On the volume per atom, density and density of states near the Fermi level of crystals of space group P4/mmm

In this section we turn to 11 crystals of space group P4/mmm, whose volume per atom, density and density of states near the Fermi level were calculated with PBEsol using VASP and are set out in the table below. The mean atomic mass in the table is not a result of the calculations but follows directly from the chemical formula.

| crystal | volume per atom (Å³) | density (g/cm³) | mean atomic mass (u) | DOS within 0.2 eV of the Fermi level (states/eV per atom) |
|---|---|---|---|---|
| MgNbC2 | 11.11 | 5.3 | 35.31 | 0.5 |
| Mn3FeNi4 | 11.59 | 8.2 | 56.93 | 0.8 |
| CoRuMo2 | 13.45 | 10.9 | 87.98 | 0.9 |
| BaHf3O6 | 13.52 | 9.4 | 76.88 | 0.5 |
| SrZnO2 | 13.74 | 5.6 | 46.25 | 0.1 |
| TaVRh2 | 14.28 | 12.7 | 109.43 | 0.9 |
| Hf2VRu | 16.74 | 12.6 | 127.25 | 1.3 |
| CsCu4S3 | 18.09 | 5.5 | 60.41 | 0.5 |
| Li2GaPTe | 19.59 | 4.1 | 48.44 | 0.3 |
| BaMnPd2 | 20.12 | 8.4 | 101.28 | 0.5 |
| PtGeTeSe | 20.75 | 9.5 | 118.57 | 0.4 |

A tendency can be seen between the two properties, in that a higher mean atomic mass usually comes with a higher density. Compare Hf2VRu and TaVRh2. Although the mean atomic mass of Hf2VRu is higher (127.25 u against 109.43 u), its density (12.6 g/cm³) is lower than the 12.7 g/cm³ of TaVRh2. Density follows directly from two quantities: the mean atomic mass and the volume per atom. Their ratio, taken in u per Å³ and multiplied by 1.6605, yields the density in g/cm³. Of the crystals listed, TaVRh2 has the highest density, 12.7 g/cm³, and Li2GaPTe the lowest, at 4.1 g/cm³.